**A table of crystals of space group Ia-3 that contain oxygen and their density and lattice parameter a**

For a first look at crystals of space group Ia-3 that contain oxygen, the table shows the density and lattice parameter a of 6 of them, as calculated with r2SCAN in VASP. Unlike the other columns, the mean atomic mass is not calculated from the crystal structure but from the formula alone.

```
crystal  density (g/cm³)  mean atomic mass (u)   a (Å)
La2O3              5.896                 65.16  11.366
In2O3              6.993                 55.53  10.179
Y2O3               5.021                 45.16  10.612
Ga2O3              6.220                 37.49   9.286
Sc2O3              3.816                 27.58   9.866
Al2O3              3.869                 20.39   8.880
```

Of all the crystals in the table, La2O3 has the largest lattice parameter a, 11.366 Å, and Al2O3 has the smallest, 8.880 Å. As a general tendency, the mean atomic mass is higher where the lattice parameter a is larger.

The trend is not followed by Y2O3 and In2O3. The lattice parameter a of Y2O3 is larger (10.612 Å, against 10.179 Å for In2O3), while the mean atomic mass of Y2O3, at 45.16 u, is lower than the 55.53 u of In2O3. Look at the series Sc2O3 9.866 Å, Y2O3 10.612 Å, La2O3 11.366 Å. Only one element is swapped, each time for the next one down its group, and the lattice parameter a goes up every time.